Computed mean nearest-neighbour distance, density, minimum optical phonon frequency and maximum zone-centre phonon frequency without LO shift for crystals that contain nickel

The table lists the mean nearest-neighbour distance, density, minimum optical phonon frequency and maximum zone-centre phonon frequency without LO shift of 7 crystals that contain nickel, calculated with PBE in the unnamed plane-wave code.

```
crystal    structure  mean nearest-neighbour distance (Å)  density (g/cm³)  min. optical phonon at Γ (cm⁻¹)  max. phonon at Γ, no LO shift (cm⁻¹)
NiRu3          P-6m2                                 2.60            11.38                              125                                266.94
AlNiCu2        F-43m                                 2.50             7.30                              164                                296.86
MnCoNi6       P4/mmm                                 2.49             8.66                              153                                275.16
Al2Ni3Cu3       R-3m                                 2.45             7.30                               97                                307.63
NiPtSi          P3m1                                 2.34            11.34                               91                                369.29
Co2NiSi6      I4/mmm                                 2.31             4.92                              145                                397.78
NiCO3           R-3c                                 1.45             4.27                              209                               1384.90
```

NiRu3 has the highest density in the set, 11.38 g/cm³, while NiCO3 has the lowest density, 4.27 g/cm³. As a tendency, the density and the maximum zone-centre phonon frequency without LO shift move in opposite directions. Compared with AlNiCu2, NiPtSi goes against the tendency. Its density is higher (11.34 g/cm³ against 7.30 g/cm³), but its maximum zone-centre phonon frequency without LO shift is higher (369.29 cm⁻¹ against 296.86 cm⁻¹).